### Distance to the site's neighbours and change in volume per atom computed for a set of point defects in crystals that contain niobium

We calculated distance to the site's neighbours and change in volume per atom for 16 point defects in crystals that contain niobium. All values come from PET-OMat-S calculations carried out in UPET 0.3.1.

| crystal | crystal structure | defect | mean distance to neighbours (Å) | change in volume (%) |
|---|---|---|---|---|
| Nb3Al | Pm-3n | Mo-doped, cell of 32 atoms | 3.0000 | -0.59 |
| Nb | bcc | W-doped, cell of 32 atoms | 2.8329 | -0.44 |
| K2TaNbO6 | Fm-3m | Mg-doped, cell of 30 atoms | 2.7829 | -0.58 |
| NbIr3 | Cu3Au type | 16.7% Co | 2.7523 | -2.77 |
| NbAs2 | C2/m | 12.5% Si | 2.6725 | -0.59 |
| NbCu3S4 | P-43m | 12.5% Cl | 2.6612 | 0.55 |
| NbAs | I4_1md | Si-doped, cell of 36 atoms | 2.6199 | -0.17 |
| TaNbP2 | Imm2 | 16.7% Si | 2.5990 | 0.99 |
| ZrHf4NbN6 | P3m1 | 8.33% Pb | 2.5073 | 2.71 |
| HfNbC2 | P-6m2 | N-doped, cell of 36 atoms | 2.3746 | -0.30 |
| Ta2NbC3 | P-3m1 | Pb-doped, cell of 24 atoms | 2.3585 | 3.45 |
| Ta3Nb5N8 | P3m1 | 12.5% O | 2.3174 | 0.67 |
| Ti3Nb3Al2C4 | P-3m1 | 11.1% Hf | 2.2621 | 1.05 |
| LiNbO3 | R3c | Fe-doped, cell of 40 atoms | 2.1749 | 0.62 |
| Li2NbBiO6 | R3 | W-doped, cell of 40 atoms | 1.9728 | -0.08 |
| NbVO5 | Pnma | Sn-doped, cell of 28 atoms | 1.9263 | 2.46 |

Among these crystals, Mo-doped Nb3Al has the largest distance to the site's neighbours, 3.0000 Å, and Sn-doped NbVO5 has the smallest, 1.9263 Å. On the whole, distance to the site's neighbours and change in volume per atom move in opposite directions here: where the distance to the site's neighbours is larger, the change in volume per atom is mostly smaller. The tendency does not hold for ZrHf4NbN6 with 8.33% Pb and W-doped Li2NbBiO6. Although the distance to the site's neighbours of ZrHf4NbN6 with 8.33% Pb is larger (2.5073 Å compared with 1.9728 Å), its change in volume per atom of 2.71 % is larger than the -0.08 % of W-doped Li2NbBiO6.